# Computed substitution energy and density of states near the Fermi level across vanadium-doped crystals

Here we present substitution energy and density of states near the Fermi level for 11 vanadium-doped crystals, all calculated with r2SCAN in VASP.

| crystal | crystal structure | defect | substitution energy (eV) | DOS within 0.4 eV of the Fermi level (states/eV per atom) |
|---|---|---|---|---|
| ZrB2 | P6/mmm | V-doped, cell of 24 atoms | 1.78 | 0.17 |
| WSi4C5 | R3m | V-doped, cell of 40 atoms | -1.26 | 0.20 |
| TiTaCN | R3m | V-doped, cell of 52 atoms | 1.43 | 0.32 |
| TiTaAl6 | Cmmm | V-doped, cell of 32 atoms | 0.25 | 0.31 |
| ZrTa2C3 | P-3m1 | V-doped, cell of 24 atoms | 1.87 | 0.33 |
| W2B | I4/mcm | V-doped, cell of 24 atoms | -0.83 | 0.50 |
| Ta2NbC3 | P-3m1 | V-doped, cell of 24 atoms | 0.54 | 0.33 |
| TaNbC | P3m1 | V-doped, cell of 27 atoms | 0.38 | 0.32 |
| NbSiAs | P4/nmm | V-doped, cell of 24 atoms | 0.75 | 0.23 |
| ZrW2 | cubic Laves | V-doped, cell of 24 atoms | 0.11 | 0.49 |
| Zr2Ti3N5 | R-3m | V-doped, cell of 40 atoms | 1.67 | 0.39 |

The density of states near the Fermi level is highest for V-doped W2B (0.50 states/eV per atom) and lowest for V-doped ZrB2 (0.17 states/eV per atom). In this table, the substitution energy and the density of states near the Fermi level show no clear relation. The mean density of states near the Fermi level comes to 0.40 states/eV per atom across the 3 crystals that contain tungsten, and to 0.30 states/eV per atom across the others.

The defects carry no charge, and their energies are taken relative to the pure elements as the source and sink of atoms.